Calculations with SCAN in VASP 6.6.1 gave the effective electron mass and band gap shown below for 6 crystals of space group P1. Before these calculations, all structures had been relaxed with PBEsol. Unlike the other columns, the mean atomic mass is fixed by the formula alone.

| crystal | mean atomic mass (u) | electron mass (mₑ) | band gap (eV) |
|---|---|---|---|
| Te2Se7 | 89.8 | 0.1 | 0.38 |
| Zn4SiGe2SnN8 | 41.6 | 0.2 | 2.02 |
| Zn6AlGa2BN8 | 37.9 | 0.3 | 1.01 |
| YSc2AlN4 | 32.7 | 0.3 | 0.81 |
| Si2GeSnO8 | 31.3 | 0.7 | 3.77 |
| HfSiCO6 | 35.0 | 1.9 | 5.26 |

The band gap and the effective electron mass tend to rise together. Where the band gap is larger, the effective electron mass is mostly larger. Zn4SiGe2SnN8 departs from the tendency relative to YSc2AlN4: a larger band gap (2.02 eV against 0.81 eV) with a smaller effective electron mass (0.2 mₑ against 0.3 mₑ). For the 3 crystals that contain silicon, the mean band gap is 3.68 eV, compared with 0.73 eV for the others. The band gap is largest for HfSiCO6, at 5.26 eV, and smallest for Te2Se7, at 0.38 eV.